## The net spin moment per atom and density of states near the Fermi level of films with (11-20) faces

The net spin moment per atom and density of states near the Fermi level of 8 films with (11-20) faces were calculated with LDA by means of GPAW. The values are reported in the table below. All calculations were performed on structures that had been relaxed with PBE beforehand.

```
crystal	crystal structure	film	net moment per atom (μB)	DOS within 0.2 eV of the Fermi level (states/eV per atom)
Co3Ag2Rh(11-20)	–	8 Å, Rh at the surface	1.1	1.386
Co3Ag2Ru(11-20)	–	8 Å, Ru at the surface	1.3	1.378
FeCo(11-20)	R-3m	7.6 Å	2.1	1.288
Co3Ag2Pd(11-20)	–	8 Å, Pd at the surface	0.9	1.254
CoAg(11-20)	WC type	6.8 Å	0.9	1.248
AlCo(11-20)	R-3m	6.8 Å	0.3	1.106
Ti5Se2S3(11-20)	–	8 Å, Se at the surface	0.2	1.011
TiMnSb2(11-20)	P-3m1	8.0 Å	1.0	0.804
```

The net spin moment per atom ranges from 0.2 μB for Ti5Se2S3(11-20) to 2.1 μB for FeCo(11-20). The net spin moment per atom tends to be larger where the density of states near the Fermi level is higher. An exception is provided by Co3Ag2Rh(11-20) and FeCo(11-20). The density of states near the Fermi level is higher for Co3Ag2Rh(11-20), at 1.386 states/eV per atom compared with 1.288 states/eV per atom, yet the net spin moment per atom of Co3Ag2Rh(11-20) is smaller, at 1.1 μB compared with 2.1 μB. AlCo(11-20) and TiMnSb2(11-20) constitute a further case in which the tendency is not obeyed. Despite the higher density of states near the Fermi level of AlCo(11-20) (1.106 states/eV per atom, as against 0.804 states/eV per atom), the net spin moment per atom calculated for AlCo(11-20), 0.3 μB, is smaller than the 1.0 μB of TiMnSb2(11-20).